The following table covers 10 crystals that contain tellurium and gives their density, formation energy and mean nearest-neighbour distance as calculated with optB88-vdW in SIESTA.

| crystal | structure | density (g/cm³) | formation energy (eV/atom) | mean nearest-neighbour distance (Å) |
|---|---|---|---|---|
| Pb2SbAsTe5 | P3m1 | 6.8 | −0.214 | 3.132 |
| Ge2SbAsTe5 | P3m1 | 5.9 | −0.082 | 3.007 |
| Sn2SbAsTe5 | P3m1 | 6.0 | −0.177 | 3.103 |
| Pt2Te2SeS | P3m1 | 9.2 | −0.346 | 2.615 |
| PdPtTe2 | R3m | 9.6 | −0.188 | 2.677 |
| GaInTe2 | P-6m2 | 5.4 | −0.344 | 2.733 |
| Re2W2Te7Se | Pm | 9.0 | 0.022 | 2.720 |
| W2Sn2Te7Se | Pm | 7.1 | −0.003 | 2.751 |
| GeTe | NiAs type | 5.7 | −0.061 | 3.077 |
| IrTe2 | CdI2 type | 9.5 | −0.071 | 2.716 |

The table shows no clear relation between the mean nearest-neighbour distance and the formation energy. Re2W2Te7Se has the highest formation energy in the table, at 0.022 eV/atom, and Pt2Te2SeS the lowest, at −0.346 eV/atom. Moving one element down its group, the formation energy falls at each step: Ge2SbAsTe5 −0.082 eV/atom, Sn2SbAsTe5 −0.177 eV/atom, Pb2SbAsTe5 −0.214 eV/atom.